### Films that contain aluminium: calculated work function and density of states near the Fermi level

Here are the work function and density of states near the Fermi level I calculated for 16 films that contain aluminium, using PBEsol as implemented in VASP. The crystal structures themselves had been relaxed beforehand with PBE.

| crystal | crystal structure | film | work function (eV) | DOS within 0.2 eV of the Fermi level (states/eV per atom) |
|---|---|---|---|---|
| Al2Cu(10-10) | CdI2 type | 12.5 Å | 4.147 | 0.4 |
| TiAl(110) | P4/mmm | 8.0 Å | 4.111 | 1.1 |
| TiNbAl4(010) | Amm2 | 3.9 Å | 4.180 | 1.0 |
| Al2CoNi(110) | Pmm2 | 8.7 Å | 4.620 | 0.9 |
| ScZnAlPd(110) | F-43m | 6.8 Å | 4.058 | 0.6 |
| AlNi3Si2(001) | – | 8 Å, Al at the surface | 4.036 | 0.4 |
| AlCu3(001) | Pmmn | 13.7 Å | 4.495 | 0.3 |
| Al3Pt2(10-10) | P-3m1 | 3.7 Å | 4.619 | 0.5 |
| NbAl2Ni(100) | I-4m2 | 7.6 Å | 4.058 | 0.9 |
| AlRu(110) | CsCl type | 8.5 Å | 4.774 | 0.9 |
| ZrAl3(100) | I4/mmm | 4.0 Å | 3.987 | 1.0 |
| GaAlSb2(010) | Cm | 5.5 Å | 4.516 | 0.3 |
| Sc2AlAs3(001) | Immm | 5.7 Å | 4.031 | 0.5 |
| TiAl4(11-20) | R-3m | 8.8 Å | 3.749 | 0.7 |
| AlCo(110) | CsCl type | 6.0 Å | 4.883 | 0.9 |
| TaAlNiRu(110) | P4mm | 6.4 Å | 4.583 | 0.8 |

The largest work function belongs to AlCo(110) and the smallest work function belongs to TiAl4(11-20), with values of 4.883 eV and 3.749 eV. Between the density of states near the Fermi level and the work function I can see no clear relation in this table.